Table of mean nearest-neighbour distance and effective hole mass for crystals of space group Pbam

Listed below are 6 crystals of space group Pbam with their mean nearest-neighbour distance and effective hole mass. These are calculated values, obtained with PBEsol in VASP. Unlike the other columns, the mean atomic mass is taken from the formula rather than from the calculations.

```
crystal	mean atomic mass (u)	mean nearest-neighbour distance (Å)	hole mass (mₑ)
RbTe	106.5	3.185	0.55
Nb2O5	38.0	1.848	4.62
Sr2PbO4	63.8	2.285	2.40
Ge2SnO4	46.9	1.995	1.07
Cs2HgS2	106.1	2.809	2.92
Ta2O5	63.1	1.864	4.91
```

There is a general tendency for the mean nearest-neighbour distance to be smaller where the effective hole mass is larger. For Cs2HgS2 and Ge2SnO4 the tendency is reversed. The effective hole mass is 2.92 mₑ for Cs2HgS2 and 1.07 mₑ for Ge2SnO4, while the mean nearest-neighbour distance is 2.809 Å and 1.995 Å, so that the mean nearest-neighbour distance of Cs2HgS2 is larger despite its larger effective hole mass. Of the crystals in the table, Ta2O5 has the largest effective hole mass, at 4.91 mₑ, and RbTe has the smallest effective hole mass, at 0.55 mₑ.